Band gaps across crystals that contain tin

Take 15 crystals that contain tin. Their band gaps, as listed below, were obtained from LAK calculations in VASP. The atoms were not relaxed in these runs. That step had been done before, with r2SCAN+rVV10. The mean atomic mass is given by the composition. The calculations do not produce it.

```
crystal       structure  band gap (eV)  mean atomic mass (u)
SnHCl2           P2_1/c            3.9                    48
GeSnO3              R-3            3.1                    48
ZrSnS4             P2/m            0.6                    56
Sn2O3               R-3            2.6                    57
Sn2CS2           I4/mmm            0.0                    63
SnCl2         CdI2 type            2.4                    63
SnCl2              Pnma            3.6                    63
CdSnO2             P4mm            0.7                    66
SiSn2C              R3m            0.0                    69
CdSnS2             P4mm            0.0                    74
SiSnTe           P4/nmm            0.0                    91
CdSnSe2            P4mm            0.0                    97
Pd4SnTe5Se5        P3m1            0.0                   105
Sn3Sb6Te11Se         Cm            0.3                   122
Sn3Te4             R-3m            0.0                   124
```

Group the crystals. The 3 that contain chlorine have a mean band gap of 3.3 eV. The remaining ones have a mean of 0.6 eV. Now compare the band gap with the mean atomic mass. Crystals whose band gap is larger mostly have a lower mean atomic mass. This is a tendency, not a strict rule. Compare Sn3Sb6Te11Se with Sn2CS2. The band gap is 0.3 eV for Sn3Sb6Te11Se and 0.0 eV for Sn2CS2. The mean atomic mass is 122 u for Sn3Sb6Te11Se and 63 u for Sn2CS2. So here the trend breaks, since the mean atomic mass of Sn3Sb6Te11Se is higher.